Computed change in volume per atom and distance to the site's neighbours of point defects in crystals that contain sulfur

The table lists 17 point defects in crystals that contain sulfur with their change in volume per atom and distance to the site's neighbours, calculated with PBE in GPAW.

| crystal | crystal structure | defect | change in volume (%) | mean distance to neighbours (Å) |
|---|---|---|---|---|
| NaS | P-62m | 5.56% Br | 2.05 | 2.92 |
| SnPbSeS | R3m | 14.3% Li | -2.72 | 2.91 |
| SnPb2S3 | P2_1/m | Ag-doped, cell of 24 atoms | -3.52 | 2.89 |
| LaYS3 | P3m1 | Ca-doped, cell of 30 atoms | 0.79 | 2.78 |
| Li2S | Immm | Bi-doped, +3.6% biaxial strain in the (110) plane, cell of 24 atoms | 3.01 | 2.73 |
| ZrHfGe2S2 | P4mm | 12.5% Si | -0.60 | 2.69 |
| Zn2Cd2TeS3 | P3m1 | 25% In | 5.63 | 2.65 |
| Cd2HgSeS2 | P3m1 | In-doped, cell of 24 atoms | 1.02 | 2.62 |
| ZrSeS | Imma | P-doped, cell of 24 atoms | -1.23 | 2.58 |
| ZnHgSeS | R3m | 25% Au, +3% biaxial strain in the (0001) plane | -0.99 | 2.57 |
| GaInS3 | R3c | Zn-doped, cell of 30 atoms | -1.41 | 2.55 |
| Zn5SeS4 | R3m | Ga-doped, cell of 30 atoms | 1.71 | 2.53 |
| ZnS | P6_3mc | 25% Ga | 6.13 | 2.50 |
| ZnCuS2 | P-4m2 | 25% In | 3.75 | 2.48 |
| ZnHgTeS | R3m | 14.3% As | -1.87 | 2.47 |
| Hf2Si2SeS | P4mm | C-doped, cell of 24 atoms | -1.78 | 2.35 |
| MgZn2CdS4 | R3m | Al-doped, cell of 32 atoms | 1.28 | 2.34 |

In this table, the distance to the site's neighbours and the change in volume per atom show no clear relation. Averaged over the 7 crystals that contain zinc, the distance to the site's neighbours is 2.51 Å. For the remaining crystals the mean is 2.70 Å.